The table lists ionisation energy and minimum direct gap for 6 films with (100) faces. All values were obtained from HSE06+D3(BJ) calculations in the unnamed plane-wave code. Prior to these calculations, the geometries were relaxed using PBEsol.

| crystal | crystal structure | film | ionisation energy (eV) | minimum direct gap (eV) |
|---|---|---|---|---|
| TiCdCu2S4(100) | I-42m | 13.6 Å | 6.94 | 1.5 |
| Sc5AlN6(100) | C2/m | 19.9 Å | 3.85 | 1.0 |
| Sc4InN5(100) | C2/m | 18.4 Å | 3.63 | 1.1 |
| Zr4P4C(100) | I4/mmm | 9.2 Å | 4.54 | 0.2 |
| BiVO4(100) | P4/nbm | 11.2 Å | 7.79 | 2.8 |
| ZrTiO4(100) | Pmn2_1 | 3.9 Å | 8.66 | 5.9 |

Where the minimum direct gap is larger, the ionisation energy is usually higher too. An exception is Sc4InN5(100), whose minimum direct gap of 1.1 eV exceeds that of Zr4P4C(100) (0.2 eV), yet whose ionisation energy (3.63 eV) is lower than that of Zr4P4C(100) (4.54 eV). Ionisation energies range from 3.63 eV for Sc4InN5(100) to 8.66 eV for ZrTiO4(100).